The table gives minimum optical phonon frequency and maximum zone-centre phonon frequency without LO shift for 12 crystals with the Heusler structure, calculated with LDA in SIESTA. Mean atomic mass is taken from the formula rather than calculated.

```
crystal  mean atomic mass (u)  min. optical phonon at Γ (cm⁻¹)  max. phonon at Γ, no LO shift (cm⁻¹)
LiAl2Ni                  29.9                              225                                 494.2
LiAl2Cu                  31.1                              198                                 446.0
LiAl2Pd                  41.8                              202                                 450.7
LiSc2Ru                  49.5                              169                                 409.9
CsNa2P                   52.5                               87                                 150.7
Al2CoRh                  54.0                              225                                 364.9
Li2MgPb                  61.3                              141                                 342.6
LiAl2Pt                  64.0                              198                                 443.7
YInCu2                   82.7                              123                                 204.3
LiGa2Au                  85.8                              125                                 302.8
Sc2ZnIr                  86.9                              114                                 272.9
YInAu2                  149.4                               83                                 162.1
```

As a rule, though with exceptions, a crystal with a higher maximum zone-centre phonon frequency without LO shift here also has a higher minimum optical phonon frequency. LiAl2Cu goes against this. Its maximum zone-centre phonon frequency without LO shift is higher than that of Al2CoRh (446.0 cm⁻¹ against 364.9 cm⁻¹), yet its minimum optical phonon frequency is lower (198 cm⁻¹ against 225 cm⁻¹). Among the crystals, the 5 that contain aluminium average 210 cm⁻¹ in minimum optical phonon frequency. The others average 120 cm⁻¹.